Computed transverse speed of sound and estimated Vickers hardness of crystals of space group P-43m

This table lists transverse speed of sound and estimated Vickers hardness for 15 crystals of space group P-43m. All values were calculated with MACE-MPA-0 in MACE 0.3.16.

```
crystal   transverse speed of sound (km/s)  estimated Vickers hardness (GPa)
SiC7                                 7.802                              31.3
Al4PN3                               4.876                              10.7
B4As3P                               4.227                              12.6
Al4As3P                              3.390                               5.8
Ga4AsP3                              3.145                               6.4
Ga3InP4                              3.113                               6.1
SiGe7                                2.981                               6.5
Ga4As3P                              2.816                               5.8
Ga3AlAs4                             2.672                               5.1
Ge7Sn                                2.486                               4.9
Ga4Sb3As                             2.233                               4.0
Sn5C3                                2.208                               4.7
In4As3P                              2.093                               3.4
GaIn3Sb4                             1.873                               2.9
In4Sb3As                             1.814                               2.7
```

The transverse speed of sound ranges from 1.814 km/s for In4Sb3As to 7.802 km/s for SiC7. A higher estimated Vickers hardness tends to go with a higher transverse speed of sound. Compare SiGe7 with Al4As3P. The estimated Vickers hardness of SiGe7, 6.5 GPa, is higher than the 5.8 GPa of Al4As3P. The transverse speed of sound of SiGe7, 2.981 km/s, is lower than the 3.390 km/s of Al4As3P. This goes against the tendency. The series B4As3P 4.227 km/s, Al4As3P 3.390 km/s, Ga4As3P 2.816 km/s, In4As3P 2.093 km/s replaces one element by the next one down its group. Each step lowers the transverse speed of sound.